The net spin moment per atom, formation energy and volume per atom of 6 crystals that contain antimony were determined by PBE calculations in VASP 6.6.1 and are presented below. The mean atomic mass listed in the table is derived from the composition rather than from the calculations.

| crystal | net moment per atom (μB) | formation energy (eV/atom) | mean atomic mass (u) | volume per atom (Å³) |
|---|---|---|---|---|
| Ni2Cu13Sb12 (C2) | 0.00 | 0.02 | 89 | 18.49 |
| K4CoSb2 (C222_1) | 0.00 | -0.18 | 66 | 39.23 |
| Ti10Co3Sb3 (P-62m) | 0.00 | -0.29 | 64 | 16.55 |
| V3Mn2SbAs3 (P2/m) | 0.00 | -0.32 | 68 | 16.26 |
| Ca3Co3Sb4 (I-42d) | 0.05 | -0.38 | 78 | 22.29 |
| Li4VSbO6 (C2) | 0.17 | -2.00 | 25 | 9.64 |

Among the crystals considered, Ni2Cu13Sb12 has the highest formation energy (0.02 eV/atom), while Li4VSbO6 has the lowest (-2.00 eV/atom). Crystals with a higher formation energy tend to have a smaller net spin moment per atom. With PBE, calculated volumes generally exceed measured ones by a small margin, and the densities are accordingly somewhat low.